Mean nearest-neighbour distance and effective hole mass for crystals that contain gallium: calculated values

The following table holds calculated values of the mean nearest-neighbour distance and effective hole mass for 6 crystals that contain gallium. The calculations were done with r2SCAN+rVV10 in the unnamed plane-wave code. Unlike the other columns, the mean atomic mass follows from the formula and not from the calculations.

```
crystal     structure  mean nearest-neighbour distance (Å)  mean atomic mass (u)  hole mass (mₑ)
LiGaS2          I-42d                               2.3113                    35            0.61
AlGaAg2S4        Ama2                               2.2986                    55            0.60
Sc4GaN5          C2/m                               2.2012                    32            0.45
AlGa2In2P5      I-4m2                               2.4197                    55            0.25
Ga2In3P5        I-4m2                               2.4443                    64            0.19
AlGa5As6           R3                               2.4434                    69            0.18
```

The effective hole mass ranges from 0.18 mₑ for AlGa5As6 to 0.61 mₑ for LiGaS2. A tendency can be seen for the effective hole mass to be smaller where the mean atomic mass is higher. Against this tendency, LiGaS2 has a higher mean atomic mass than Sc4GaN5 (35 u against 32 u) and still a larger effective hole mass (0.61 mₑ against 0.45 mₑ).